Point defects in crystals that contain aluminium with their calculated outward shift of the neighbours, maximum shift of a host atom and defect formation energy

The table lists the outward shift of the neighbours, maximum shift of a host atom and defect formation energy of 10 point defects in crystals that contain aluminium. All values were calculated with MACE-MPA-0 in MACE.

```
crystal      crystal structure                                                defect  mean outward shift of neighbours (Å)  max. shift of a host atom (Å)  defect formation energy (eV)
AlGaSbP                    R3m                   Ga-on-Al antisite, cell of 28 atoms                                 0.024                            0.1                           0.3
Al4AsP3                  P-43m                    As-on-P antisite, cell of 32 atoms                                 0.066                            0.1                           0.3
BaAlAgH6                 F-43m                          Ag vacancy, cell of 35 atoms                                 0.096                            0.1                          -0.9
Al2In2Sb3As               Pmm2     As-on-Sb antisite (site 1 of 2), cell of 32 atoms                                -0.139                            0.1                          -0.3
AlIn2As3                  Imm2                   In-on-Al antisite, cell of 30 atoms                                 0.153                            0.2                           0.5
AlGaIn2N4                   Pm                          Ga vacancy, cell of 31 atoms                                 0.223                            0.3                           6.2
AlIn2P3                   P3m1                          Al vacancy, cell of 23 atoms                                -0.111                            0.3                           3.6
Al3Cu3Ir2                 P3m1  Ir vacancy (next to 4 Al and 7 Cu), cell of 31 atoms                                -0.090                            0.3                           1.3
Al3GaO6                     R3             O vacancy (site 2 of 2), cell of 39 atoms                                -0.060                            0.5                           6.2
Mg2Al3GaO8                  Cm             O vacancy (site 8 of 8), cell of 27 atoms                                -0.190                            0.8                           5.8
```

Taken as a group, the 4 crystals that contain gallium have a mean defect formation energy of 4.6 eV. The remaining crystals have a mean of 0.8 eV. In most pairs of crystals, the one with the higher defect formation energy also has the larger maximum shift of a host atom. Not every crystal fits. The Ga vacancy in AlGaIn2N4 has the higher defect formation energy (6.2 eV, against 5.8 eV for the O vacancy in Mg2Al3GaO8) but the smaller maximum shift of a host atom (0.3 Å, against 0.8 Å). The defects are neutral. Their energies are for atoms exchanged with the pure elements.